# Fermi velocity and density of states near the Fermi level for crystals that contain tantalum

Calculated Fermi velocity and density of states near the Fermi level of 13 crystals that contain tantalum are given below. Method: PBE. Program: SIESTA 5.4.2. Mean atomic mass: from the formula, not from the calculations.

```
crystal            mean Fermi velocity (×10⁵ m/s)  mean atomic mass (u)  DOS within 0.2 eV of the Fermi level (states/eV per atom)
TaNiN2 (P-6m2)                                1.7                  66.9                                                        0.8
TaGe (I4_1md)                                 2.3                 126.8                                                        0.9
TiTaCuRu (F-43m)                              2.6                  98.4                                                        0.8
TiTaVC (R3m)                                  2.7                  72.9                                                        1.0
TiTaCoRu (P4mm)                               3.0                  97.2                                                        0.7
TiTa2 (P-3m1)                                 3.0                 136.6                                                        1.6
TaGe2Sn (P3m1)                                3.2                 111.2                                                        0.7
Ta2C (CdI2 type)                              4.5                 124.6                                                        0.2
TaWC (R3m)                                    5.1                 125.6                                                        0.5
Ta2SiC (R-3m)                                 5.1                 100.5                                                        0.7
TaVCN (P4/mmm)                                5.1                  64.5                                                        0.6
TiTaRe2 (Heusler)                             6.4                 150.3                                                        0.5
TaC (zinc blende)                             6.8                  96.5                                                        0.4
```

Fermi velocity and density of states near the Fermi level tend to move in opposite directions: where Fermi velocity is higher, density of states near the Fermi level is mostly lower. Against the tendency: Fermi velocity 3.0 ×10⁵ m/s for TiTa2 and 1.7 ×10⁵ m/s for TaNiN2, density of states near the Fermi level 1.6 states/eV per atom and 0.8 states/eV per atom. The density of states near the Fermi level of TiTa2 is thus higher despite its higher Fermi velocity. Density of states near the Fermi level ranges from 0.2 states/eV per atom for Ta2C to 1.6 states/eV per atom for TiTa2.